Computed values of band gap and density for crystals that contain carbon

Using PBE+D3(BJ) in the unnamed plane-wave code, the band gap and density were calculated for 11 crystals that contain carbon, and these values make up the table below. Unlike the other columns, the mean atomic mass was not calculated but taken from the formula of each crystal.

```
crystal          band gap (eV)  density (g/cm³)  mean atomic mass (u)
NaC8 (P6/mmm)             0.00              2.1                    13
SiC2 (P6/mmm)             0.00              2.3                    17
W2C (P-3m1)               0.00             17.0                   127
HCO2 (Pbca)               3.21              1.9                    11
CaC8 (P6/mmm)             0.00              2.4                    15
HCCl3 (Pnma)              4.73              1.9                    24
KC2 (P6/mmm)              0.00              3.5                    21
H4C2O (P2_1/c)            5.46              1.2                     6
HgC2S2N2 (C2/m)           2.18              3.8                    45
PCS4 (F-43m)              0.00              2.1                    29
SiC (P6_3mc)              2.03              3.2                    20
```

At 17.0 g/cm³, the density of W2C is the highest in the table, whereas H4C2O has the lowest density, with 1.2 g/cm³. Crystals with a higher density tend to have a higher mean atomic mass as well, although this is a general tendency and not a strict rule.

Not all crystals fit this pattern, as the case of CaC8 and HCCl3 shows: the density of CaC8 is higher (2.4 g/cm³ against 1.9 g/cm³), while its mean atomic mass is lower (15 u against 24 u). Since the atoms of HCCl3 take up more room than those of CaC8 (21.0 Å³ against 10.5 Å³), it ends up less dense despite its heavier atoms. Density being mean atomic mass over volume per atom, this difference in volume accounts for the result.